**Computed values of maximum zone-centre phonon frequency without LO shift, shear modulus, elastic constant C11 and elastic constant C12 for crystals of three elements**

For 7 crystals of three elements, the table gives the maximum zone-centre phonon frequency without LO shift, shear modulus, elastic constant C11 and elastic constant C12 as calculated with PET-OMAD-S in UPET 0.3.1.

```json
[
  {"crystal": "BaLiBi", "structure": "P6_3/mmc", "max. phonon at Γ, no LO shift (cm⁻¹)": 315.0, "shear modulus (GPa)": 20.56, "C11 (GPa)": 59.03, "C12 (GPa)": 11.00},
  {"crystal": "YSc3Sb4", "structure": "R-3m", "max. phonon at Γ, no LO shift (cm⁻¹)": 231.1, "shear modulus (GPa)": 36.50, "C11 (GPa)": 113.36, "C12 (GPa)": 35.95},
  {"crystal": "ScGaN2", "structure": "P4/mmm", "max. phonon at Γ, no LO shift (cm⁻¹)": 564.3, "shear modulus (GPa)": 151.11, "C11 (GPa)": 461.99, "C12 (GPa)": 57.29},
  {"crystal": "KYCu10", "structure": "P6/mmm", "max. phonon at Γ, no LO shift (cm⁻¹)": 281.1, "shear modulus (GPa)": 42.25, "C11 (GPa)": 142.56, "C12 (GPa)": 67.34},
  {"crystal": "Zn3Al2Pt3", "structure": "R3m", "max. phonon at Γ, no LO shift (cm⁻¹)": 364.0, "shear modulus (GPa)": 19.42, "C11 (GPa)": 182.18, "C12 (GPa)": 147.94},
  {"crystal": "Al2CuRu3", "structure": "P-3m1", "max. phonon at Γ, no LO shift (cm⁻¹)": 341.7, "shear modulus (GPa)": 89.35, "C11 (GPa)": 364.04, "C12 (GPa)": 150.81},
  {"crystal": "Ta2NbN3", "structure": "P-6", "max. phonon at Γ, no LO shift (cm⁻¹)": 697.8, "shear modulus (GPa)": 167.61, "C11 (GPa)": 467.03, "C12 (GPa)": 209.77}
]
```

With 167.61 GPa, Ta2NbN3 has the highest shear modulus of all, while the shear modulus of Zn3Al2Pt3, 19.42 GPa, is the lowest in the table. On the whole, a higher shear modulus goes with a higher elastic constant C11. The tendency does not hold for YSc3Sb4 and Zn3Al2Pt3. Although YSc3Sb4 has a higher shear modulus (36.50 GPa, compared with 19.42 GPa), its elastic constant C11 is lower: 113.36 GPa against 182.18 GPa.